**Table of change in volume per atom and maximum gap near the Fermi level for point defects in crystals that contain selenium**

Here I have collected change in volume per atom and maximum gap near the Fermi level for 11 point defects in crystals that contain selenium. All values were calculated with r2SCAN, using the unnamed plane-wave code.

```
crystal	crystal structure	defect	change in volume (%)	max. gap near the Fermi level (eV)
Zn2SeS	Pmn2_1	Br-doped, cell of 32 atoms	3.5	1.996
ZnCd4Te4Se	I-4m2	Al-doped, cell of 50 atoms	0.0	1.089
GaCuSe2	I-42d	Cd-doped, cell of 40 atoms	2.9	0.421
MgSe	wurtzite	Ca-doped, cell of 36 atoms	1.7	3.327
ZnCu2SiSe4	Pmn2_1	25% Cd	1.5	0.884
Bi2SeO2	I4/mmm	20% Te	2.0	0.687
Ag2HgSiSe2S2	C2	Cl-doped, cell of 32 atoms	3.3	0.408
Cd5Se4S	Imm2	25% Br	5.8	0.781
Cd6Se5S	R3	4.17% Ag	-0.4	1.036
CdAg2SnSe2S2	Fmm2	12.5% Zn	-0.4	0.455
PbSe	rock salt	12.5% Na	-3.0	0.508
```

Knowing the maximum gap near the Fermi level of a crystal here says little about its change in volume per atom.